Listed below are 6 crystals that contain oxygen together with their electronic permittivity and band gap. These values were obtained from calculations with PBE+U performed in the unnamed code. These calculations were performed on structures relaxed in advance with PBE. The column for the mean atomic mass was determined by the formula of each compound, not by the calculations.

```
crystal	structure	mean atomic mass (u)	electronic relative permittivity	band gap (eV)
Ba2CaWO6	I4/m	59	4.476	2.905
Ba2CaTeO6	I4/m	54	3.966	3.114
HfGeO4	Cmmm	53	4.772	1.539
Ba2CaMoO6	I4/m	51	4.755	2.259
HfTiGe2O8	Immm	42	5.224	1.603
TiGeO4	Cmmm	31	5.671	1.521
```

The band gap and the electronic permittivity tended to move in opposite directions: where the band gap was larger, the electronic permittivity was usually lower. A comparison of HfTiGe2O8 and HfGeO4 gave a contrary result: HfTiGe2O8 had a larger band gap (1.603 eV, against 1.539 eV for HfGeO4), but its electronic permittivity was higher (5.224, against 4.772). Separating the 3 crystals that contain calcium from the others gave a mean band gap of 2.759 eV for the former and 1.554 eV for the latter. The largest band gap in the table was found for Ba2CaTeO6 (3.114 eV), the smallest for TiGeO4 (1.521 eV).